Calculated formation energy and maximum zone-centre phonon frequency without LO shift of crystals that contain niobium

For 7 crystals that contain niobium, the formation energy and maximum zone-centre phonon frequency without LO shift given below were calculated with MACE-MPA-0+D3(BJ) in MACE 0.3.16. The column of mean atomic mass is fixed by the composition and does not depend on the calculations. Not all of these crystals need be realizable, since calculations of this kind do not address synthesis, and some exist only on paper.

| crystal | structure | mean atomic mass (u) | formation energy (eV/atom) | max. phonon at Γ, no LO shift (cm⁻¹) |
|---|---|---|---|---|
| Nb2PbSb2O9 | I4/mmm | 55.75 | −2.0386 | 751.03 |
| CsLiTaNbO6 | R3m | 50.97 | −2.5752 | 853.93 |
| NbAuSe2O7 | Cmcm | 50.89 | −1.2995 | 827.59 |
| MgTaNbO6 | P4_2nm | 43.79 | −2.9424 | 861.28 |
| NaLiTaNbO6 | R3 | 39.98 | −2.7566 | 911.94 |
| Li2TaNbO6 | P4/mmm | 38.37 | −2.6099 | 913.98 |
| TaNbAl2O8 | Cm | 37.98 | −3.0413 | 903.92 |

Crystals with a higher maximum zone-centre phonon frequency without LO shift tend to have a lower mean atomic mass. The trend does not hold for CsLiTaNbO6 relative to NbAuSe2O7. The maximum zone-centre phonon frequency without LO shift is higher for CsLiTaNbO6 (853.93 cm⁻¹) than for NbAuSe2O7 (827.59 cm⁻¹), while the mean atomic mass is higher for CsLiTaNbO6 (50.97 u) than for NbAuSe2O7 (50.89 u). Among these crystals, the maximum zone-centre phonon frequency without LO shift is highest for Li2TaNbO6 (913.98 cm⁻¹) and lowest for Nb2PbSb2O9 (751.03 cm⁻¹). A mean maximum zone-centre phonon frequency without LO shift of 893.28 cm⁻¹ is found for the 3 crystals that contain lithium, compared with 835.95 cm⁻¹ for all others.